## Substitution energy, change in volume per atom and distance to the site's neighbours of point defects in crystals that contain iridium

Here are 11 point defects in crystals that contain iridium, and for each one we've got the substitution energy, change in volume per atom and distance to the site's neighbours, computed with PBE using VASP 6.6.1.

| crystal | crystal structure | defect | substitution energy (eV) | change in volume (%) | mean distance to neighbours (Å) |
|---|---|---|---|---|---|
| Y5Ir3 | P4/ncc | Zr-doped, cell of 32 atoms | −0.070 | −0.745 | 3.084 |
| Ti3Ir | Pm-3n | Hg-doped, cell of 32 atoms | 1.738 | 1.392 | 2.892 |
| Ir | fcc | Pd-doped, cell of 27 atoms | 0.488 | 0.153 | 2.760 |
| Pd2Ir | CdI2 type | Cu-doped, cell of 27 atoms | −0.152 | −0.371 | 2.749 |
| SrIr2 | cubic Laves | Ni-doped, cell of 24 atoms | 0.134 | −0.580 | 2.733 |
| TaCo2Ir | P4/mmm | Au-doped, cell of 32 atoms | 1.057 | 0.551 | 2.684 |
| Ti6Al16Ir7 | Fm-3m | Ge-doped, cell of 29 atoms | 0.195 | 0.035 | 2.660 |
| CeIr2 | cubic Laves | Fe-doped, cell of 24 atoms | 0.776 | −0.740 | 2.601 |
| PdIrGe | P-62m | Si-doped, cell of 27 atoms | −0.812 | −0.619 | 2.556 |
| Ir3RuO8 | Cmmm | Ta-doped, cell of 24 atoms | −5.906 | 1.677 | 1.994 |
| PtIrO4 | P-42_1m | N-doped, cell of 24 atoms | 1.871 | −0.129 | 1.947 |

The largest distance to the site's neighbours in the table belongs to Zr-doped Y5Ir3, at 3.084 Å, and the smallest to N-doped PtIrO4, at 1.947 Å. Sorting by distance to the site's neighbours doesn't put change in volume per atom in any recognisable order here. These are neutral defects, and any atom added or removed is exchanged with its pure element.